Listed below are 9 point defects in crystals that contain zirconium with their density of states near the Fermi level and defect formation energy. All values were calculated with PBE, using GPAW 26.7.0.

```
crystal  crystal structure                                                                 defect  DOS within 0.4 eV of the Fermi level (states/eV per atom)  defect formation energy (eV)
ZrC              rock salt                                           Zr vacancy, cell of 31 atoms                                                        0.3                           9.0
ZrW2              I4_1/amd  Zr vacancy, −2.4% biaxial strain in the (001) plane, cell of 23 atoms                                                        0.7                           5.7
ZrTa5C6              P-3m1                                       C interstitial, cell of 37 atoms                                                        0.3                           4.5
Zr2Ga               I4/mcm                                           Zr vacancy, cell of 23 atoms                                                        1.1                           3.3
ZrRe2             P6_3/mmc                             Re vacancy (site 2 of 2), cell of 35 atoms                                                        0.9                           2.6
ZrHfH4                C2/m                                           Zr vacancy, cell of 23 atoms                                                        0.2                           2.5
ZrSi                  Cmcm                                    Zr-on-Si antisite, cell of 28 atoms                                                        0.5                           2.1
ZrAl3               I4/mmm                                       B interstitial, cell of 33 atoms                                                        0.3                           1.5
ZrHfMo4              F-43m                                       C interstitial, cell of 25 atoms                                                        0.7                           1.1
```

Of the crystals listed, the Zr vacancy in ZrC has the highest defect formation energy (9.0 eV). The lowest belongs to the C interstitial in ZrHfMo4 (1.1 eV). There is no clear relation between the defect formation energy and the density of states near the Fermi level in this table. Defect energies here are for neutral defects, with atoms exchanged with the pure elements.